**Crystals that contain carbon: minimum direct gaps**

VASP 6.6.1 calculations with DSH give the minimum direct gaps of the 7 crystals that contain carbon listed here. All crystal structures had been relaxed with HSE06+D3 prior to these calculations. Mean atomic masses are taken from the formulas rather than computed.

```
crystal,structure,minimum direct gap (eV),mean atomic mass (u)
CF4,C2/c,17.6,17.6
CO2,rutile,12.5,14.7
CSO,R3m,8.9,20.0
SeCO,R3m,7.7,35.7
CS2,Cmce,6.0,25.4
TeCO,R3m,5.8,51.9
HC4NCl,P-1,3.2,14.1
```

Sorting by minimum direct gap reveals no consistent pattern in the mean atomic mass.